The table lists minimum direct gap, electron affinity and ionisation energy for 7 films that contain nitrogen, all calculated with optB88-vdW in VASP. The crystal structures were relaxed beforehand with another method, PBEsol.

| crystal | crystal structure | film | minimum direct gap (eV) | electron affinity (eV) | ionisation energy (eV) |
|---|---|---|---|---|---|
| Al3B5As2N10(11-20) | – | 7 Å, As at the surface | 2.2 | 3.659 | 5.8 |
| B2PN(11-20) | R3m | 5.8 Å | 1.2 | 4.384 | 5.6 |
| AlBN2(010) | Cm | 6.8 Å | 1.8 | 3.101 | 4.9 |
| Al3B5Sb2N10(11-20) | – | 7 Å, Sb at the surface | 2.1 | 3.045 | 5.1 |
| ScInN2(001) | I4_1/amd | 9.1 Å | 0.8 | 3.881 | 4.1 |
| Sc2InN3(010) | Immm | 9.1 Å | 1.4 | 3.128 | 4.3 |
| GaAlN2(110) | P4/mmm | 16.6 Å | 1.5 | 3.796 | 4.6 |

Crystals with a larger electron affinity mostly have a smaller minimum direct gap, though not without exceptions. Al3B5As2N10(11-20) runs against this: its electron affinity is larger than that of AlBN2(010) (3.659 eV against 3.101 eV), yet its minimum direct gap, 2.2 eV, is larger than the 1.8 eV of AlBN2(010). The 4 crystals that contain aluminium have a mean minimum direct gap of 1.9 eV, the others one of 1.1 eV.